Ran 17 crystals of space group I-42d in UPET with PET-MAD-S 1.6. The table lists the resulting volume per atom and formation energy.

| crystal | volume per atom (Å³) | formation energy (eV/atom) |
|---|---|---|
| NaPN2 | 10.70 | −0.837 |
| InAlN2 | 12.73 | −0.853 |
| CaGeN2 | 13.19 | −0.824 |
| SiPbC2 | 13.88 | 0.633 |
| AlAuS2 | 20.88 | −0.726 |
| CdSiP2 | 21.25 | −0.282 |
| ZnSiAs2 | 21.52 | −0.280 |
| SiSnP2 | 21.62 | 0.062 |
| ZnGeAs2 | 22.59 | −0.227 |
| La2CdS4 | 23.88 | −1.979 |
| GaAuSe2 | 24.33 | −0.373 |
| InCuSe2 | 24.59 | −0.554 |
| CdGeAs2 | 25.27 | −0.147 |
| AlAuTe2 | 29.98 | −0.360 |
| Hg2TeS | 30.47 | −0.202 |
| MgGeSb2 | 31.44 | −0.126 |
| CaLa2Te4 | 32.73 | −1.895 |

Largest value of formation energy is for SiPbC2 (0.633 eV/atom). Smallest is for La2CdS4 (−1.979 eV/atom). Volume per atom shows no clear dependence on formation energy in these rows. Of these crystals, 4 contain silicon. Their formation energies average 0.033 eV/atom, against −0.700 eV/atom for the others.